**Mean nearest-neighbour distance and energy above the bulk of sheets that contain sulfur**

I ran PET-MAD-S 1.6+D3(BJ) calculations in UPET on 9 sheets that contain sulfur to get their mean nearest-neighbour distance and energy above the bulk. The table gives the results.

| crystal | form | mean nearest-neighbour distance (Å) | energy above the bulk (J/m²) |
|---|---|---|---|
| ReSeS | 2 layers | 2.4067 | 0.42 |
| Hf2Se3S3 | 2 layers | 2.4279 | 0.34 |
| W2MoSe2S4 | single layer | 2.4295 | 0.48 |
| GeSeS | single layer | 2.4671 | 0.35 |
| WMoSe3S | single layer | 2.4683 | 0.43 |
| GeSnSe3S | single layer | 2.5439 | 0.33 |
| Hf3Se2S4 | 2 layers | 2.5626 | 0.35 |
| Sn2SeS3 | 4 layers | 2.5934 | 0.31 |
| In3Se2S | single layer | 2.5944 | 0.30 |

There is a tendency for the energy above the bulk to be lower in crystals whose mean nearest-neighbour distance is larger, but it does not hold for every pair. Compare WMoSe3S with Hf2Se3S3: the first has the larger mean nearest-neighbour distance (2.4683 Å against 2.4279 Å) and still the higher energy above the bulk (0.43 J/m² against 0.34 J/m²). The mean nearest-neighbour distance ranges from 2.4067 Å for ReSeS to 2.5944 Å for In3Se2S. I note that GeSeS and WMoSe3S share nearly the same mean nearest-neighbour distance (2.4671 Å, 2.4683 Å) but differ clearly in energy above the bulk (0.35 J/m², 0.43 J/m²).